**The defect formation energy, maximum shift of a host atom and outward shift of the neighbours of point defects in crystals that contain germanium from calculations**

In this section we compare 8 point defects in crystals that contain germanium. With PET-MAD-S 1.6 in UPET 0.3.1, we calculate their defect formation energy, maximum shift of a host atom and outward shift of the neighbours, which the table lists.

```
crystal     crystal structure                                                      defect  defect formation energy (eV)  max. shift of a host atom (Å)  mean outward shift of neighbours (Å)
Si4GeSn3                  R3m                         Si-on-Ge antisite, cell of 32 atoms                           0.2                           0.05                                   0.0
Si3GeC2                  C222  Ge-on-Si antisite (next to 3 C and 1 Ge), cell of 24 atoms                           0.8                           0.08                                   0.1
CaZn4CdGe2               R-3m                                Ge vacancy, cell of 31 atoms                           0.9                           0.19                                  −0.1
Si4GeC3                 P-43m                                 C vacancy, cell of 63 atoms                           0.3                           0.32                                   0.0
SiGe2                    C2/m                 Si vacancy (next to 4 Ge), cell of 23 atoms                           2.7                           0.37                                  −0.3
Si3GeSn2C4               P3m1           Ge-on-C antisite (next to 1 Si), cell of 40 atoms                           3.3                           0.39                                   0.4
Ir4SiGe3                   R3                         Ir-on-Ge antisite, cell of 32 atoms                           1.5                           0.45                                   0.0
Cu2GeSe3                   Cc                  Se vacancy (site 3 of 3), cell of 35 atoms                           1.7                           0.56                                   0.3
```

The Ge-on-C antisite in Si3GeSn2C4 has the highest defect formation energy in the table (3.3 eV), and the Si-on-Ge antisite in Si4GeSn3 has the lowest defect formation energy (0.2 eV). The defect formation energy and the maximum shift of a host atom mostly rise together: a higher defect formation energy usually comes with a larger maximum shift of a host atom. Compared with the Ir-on-Ge antisite in Ir4SiGe3, the Si vacancy in SiGe2 goes against the trend. It has a higher defect formation energy, 2.7 eV instead of 1.5 eV, and still its maximum shift of a host atom of 0.37 Å is smaller than the 0.45 Å of the Ir-on-Ge antisite in Ir4SiGe3. We find a further exception in the Ge-on-C antisite in Si3GeSn2C4 and the Se vacancy in Cu2GeSe3. Although the Ge-on-C antisite in Si3GeSn2C4 has the higher defect formation energy (3.3 eV for the Ge-on-C antisite in Si3GeSn2C4, 1.7 eV for the Se vacancy in Cu2GeSe3), its maximum shift of a host atom of 0.39 Å is smaller than the 0.56 Å of the Se vacancy in Cu2GeSe3.